**Calculated density of states near the Fermi level, change in volume per atom and distance to the site's neighbours for phosphorus-doped crystals that contain selenium**

This table records the calculated density of states near the Fermi level, change in volume per atom and distance to the site's neighbours for 8 phosphorus-doped crystals that contain selenium. All calculations were done with r2SCAN+D3(BJ) in VASP 6.6.1.

| crystal | crystal structure | defect | DOS within 0.4 eV of the Fermi level (states/eV per atom) | change in volume (%) | mean distance to neighbours (Å) |
|---|---|---|---|---|---|
| TaMoSe3S | P3m1 | P-doped, cell of 24 atoms | 0.3 | 0.269 | 2.431 |
| NbW3SeS7 | P3m1 | P-doped, cell of 36 atoms | 0.3 | -0.132 | 2.416 |
| TaWSeS3 | P3m1 | P-doped, cell of 36 atoms | 0.4 | -0.293 | 2.411 |
| NbWSe4 | P-6m2 | P-doped, cell of 24 atoms | 0.5 | -0.565 | 2.405 |
| TaSnSe2S2 | Pm | P-doped, cell of 24 atoms | 0.3 | -0.840 | 2.540 |
| ZrPt2Se6 | P-3m1 | P-doped, cell of 36 atoms | 0.2 | -1.490 | 2.401 |
| Pt4Se5S3 | P3m1 | P-doped, cell of 36 atoms | 0.1 | -2.996 | 2.388 |
| PtSnSe3S | P3m1 | P-doped, cell of 24 atoms | 0.1 | -4.131 | 2.587 |

P-doped TaMoSe3S gave the largest change in volume per atom of all the crystals listed (0.269 %), and P-doped PtSnSe3S gave the smallest change in volume per atom (-4.131 %). A higher density of states near the Fermi level tended to go with a larger change in volume per atom in this set. The tendency did not hold for P-doped NbWSe4 and P-doped TaMoSe3S. Although the density of states near the Fermi level of P-doped NbWSe4 was higher (0.5 states/eV per atom, compared with 0.3 states/eV per atom), its change in volume per atom came out smaller (-0.565 %, compared with 0.269 %). Splitting the table gave a mean change in volume per atom of -2.872 % for the 3 crystals that contain platinum and of -0.312 % for the rest.